Crystals that contain platinum: Poisson's ratio, transverse speed of sound and shear modulus

Let us work through a set of 16 crystals that contain platinum. Their Poisson's ratio, transverse speed of sound and shear modulus were calculated with UPET at the PET-OMat-S level and are listed below. Note the difference in kind here: the mean atomic mass comes from the formula alone, not from the calculations.

\begin{tabular}{lrrrrr}
\hline
crystal & structure & mean atomic mass (u) & Poisson's ratio & transverse speed of sound (km/s) & shear modulus (GPa) \\
\hline
Hf4Pt7Ge6 & Im-3m & 148.0 & 0.4552 & 1.01 & 14.74 \\
PtBi & CsCl type & 202.0 & 0.4387 & 0.95 & 13.79 \\
ZnIn3Pt2 & R3m & 133.3 & 0.4196 & 1.21 & 15.00 \\
Pd5PtSi3 & Amm2 & 90.2 & 0.3632 & 2.28 & 53.52 \\
TaPt2Mo5 & P-4m2 & 131.4 & 0.3578 & 2.35 & 75.37 \\
Al5Co2Pt3 & C2/m & 83.8 & 0.3467 & 2.38 & 57.98 \\
Ta8Ni3Pt & Ibam & 151.6 & 0.3336 & 2.26 & 79.45 \\
NiPt4Mo2Si5 & Pm & 97.6 & 0.3266 & 2.55 & 70.81 \\
Fe2Pd3Pt3 & P4mm & 127.0 & 0.3125 & 2.27 & 73.64 \\
FeNi6Pt & P4/mmm & 75.4 & 0.2998 & 2.87 & 89.24 \\
MnFeNi4Pt2 & Pmm2 & 92.0 & 0.2829 & 2.74 & 91.32 \\
Ti4Al7Pt & Pmmm & 48.0 & 0.2621 & 3.62 & 66.10 \\
Co2NiPt & I4/mmm & 92.9 & 0.2607 & 2.73 & 94.40 \\
Co3NiPdPt & Pmm2 & 89.5 & 0.2569 & 2.74 & 88.91 \\
Sr4Ca2Li3Pt3 & P1 & 86.4 & 0.2508 & 1.62 & 12.00 \\
Fe2Ni2Pt3Ir & Pmmm & 125.8 & 0.2164 & 2.52 & 97.94 \\
\hline
\end{tabular}

Comparing the columns, crystals with a higher transverse speed of sound mostly have a lower mean atomic mass. Compare Fe2Ni2Pt3Ir and Sr4Ca2Li3Pt3. Fe2Ni2Pt3Ir has the higher transverse speed of sound, 2.52 km/s against 1.62 km/s. But its mean atomic mass, 125.8 u, is higher than the 86.4 u of Sr4Ca2Li3Pt3.